## Table of mean nearest-neighbour distance and surface energy for films with (0001) faces that contain titanium

For 11 films with (0001) faces that contain titanium, the table gives the mean nearest-neighbour distance and surface energy as calculated with PET-OMat-S in UPET 0.3.1.

| crystal | crystal structure | film | mean nearest-neighbour distance (Å) | surface energy (J/m²) |
|---|---|---|---|---|
| Ti3Se4(0001) | P6_3/m | 3.6 Å | 2.4785 | 0.4 |
| TiGe(0001) | P6_3/mmc | 7.6 Å | 2.5201 | 1.1 |
| Ti2O3(0001) | R-3c | 7.0 Å | 1.9241 | 1.2 |
| Ti3Sn(0001) | P6_3/mmc | 4.8 Å | 2.7625 | 1.3 |
| TiPd3(0001) | P6_3/mmc | 4.5 Å | 2.5636 | 1.5 |
| HfTi3(0001) | P6_3/mmc | 7.0 Å | 2.8566 | 1.7 |
| Ti(0001) | hcp | 6.9 Å | 2.8093 | 1.7 |
| TiNiO3(0001) | R-3 | 13.6 Å | 1.8818 | 1.8 |
| TiNi3(0001) | P6_3/mmc | 18.5 Å | 2.4937 | 2.1 |
| Ti3N2(0001) | R-3c | 9.5 Å | 2.0160 | 2.6 |
| TiW4(0001) | R-3m | 13.8 Å | 2.6449 | 3.3 |

We see no clear link between the surface energy and the mean nearest-neighbour distance here.